## Crystals of four elements with their calculated formation energy and maximum atomic spin moment

The table lists the formation energy and maximum atomic spin moment of 15 crystals of four elements. All values were calculated with PBE in VASP.

\begin{tabular}{lrrr}
\hline
crystal & structure & formation energy (eV/atom) & max. spin moment of an atom (μB) \\
\hline
LuFeAg2O4 & C2/m & -1.557 & 3.98 \\
Mn2CoNi12Pt & I4/mmm & -0.060 & 3.37 \\
MnFeCuO4 & Imma & -1.253 & 2.79 \\
CaMn4Cu3O12 & Im-3 & -1.523 & 2.53 \\
VFe5Ge2Sn2 & Cm & -0.050 & 2.27 \\
VPt2Si2Ge & Fmmm & -0.196 & 2.16 \\
PrMn2Ge2C & P4/mmm & -0.421 & 1.89 \\
TaV2MoS6 & R3 & -0.840 & 1.44 \\
NaLiV4O8 & F-43m & -2.264 & 1.37 \\
Nb2Cr2Ni2C & I-4m2 & -0.085 & 1.10 \\
Nb2VNi2Pd7 & Pmmn & -0.317 & 0.65 \\
HfVNiSi4 & Cmcm & -0.490 & 0.25 \\
Zr3V2GaSn3 & P6\_3/mcm & -0.386 & 0.00 \\
Sc2Mn4Al3C3 & Cmcm & -0.422 & 0.00 \\
Ca2Ni12As4P3 & P-6 & -0.558 & 0.00 \\
\hline
\end{tabular}

Between the maximum atomic spin moment and the formation energy, this table shows no clear connection. Of the crystals listed, 3 contain iron. Their mean maximum atomic spin moment is 3.01 μB, while the remaining crystals average 1.23 μB.